The table lists volume per atom and Poisson's ratio for 10 crystals that contain tellurium, all calculated with LDA in CP2K 2026.2.

```
crystal       structure  volume per atom (Å³)  Poisson's ratio
Ge2TeS             R-3m                 21.83            0.194
Ca2TeSe          P4/mmm                 27.53            0.227
GaTe           P6_3/mmc                 29.35            0.244
InBi2SbTe4S2         Pm                 28.98            0.283
CuTe               Pmmn                 22.05            0.288
GeSn2Te4           C2/m                 29.87            0.324
SnSb2Te2Se2        R-3m                 27.37            0.326
ZnHgTeSe            R3m                 27.64            0.341
Cd4TeSe3           Pmm2                 28.95            0.362
Hg4TeS3           I-42m                 26.79            0.383
```

The volume per atom ranged from 21.83 Å³ for Ge2TeS to 29.87 Å³ for GeSn2Te4. No clear relation between volume per atom and Poisson's ratio was found in this table. Ca2TeSe and SnSb2Te2Se2 had nearly the same volume per atom (27.53 Å³ and 27.37 Å³) but clearly different Poisson's ratio: 0.227 against 0.326.